The table lists the band gap and ionisation energy of 9 films with (11-20) faces, which we calculate with LDA in CP2K 2026.2. Before these calculations, we relax the crystal structures with HSE06.

```
crystal             crystal structure    film  band gap (eV)  ionisation energy (eV)
InBiO3(11-20)                     R3c   8.8 Å            2.3                     6.5
Zn2Cd3Te3S2(11-20)                R3m   4.3 Å            2.2                     5.8
ZrZnN2(11-20)                    P3m1   8.2 Å            2.1                     4.7
Zn3HgS4(11-20)                   P3m1   5.8 Å            2.0                     6.2
SnPb3O6(11-20)                    R-3   5.9 Å            1.4                     5.5
Mg2ZnCdO4(11-20)                 P3m1   8.3 Å            1.4                     5.8
Al2Ga3SbP4(11-20)                 R3m   7.9 Å            0.9                     5.3
Y2ZnNiO6(11-20)                   R-3  10.9 Å            0.5                     6.5
Ga4InP5(11-20)                    R3m   5.9 Å            0.5                     5.6
```

The 4 crystals that contain oxygen have a mean ionisation energy of 6.1 eV, the others one of 5.5 eV. Across the table, the ionisation energy gives no clear guide to the band gap.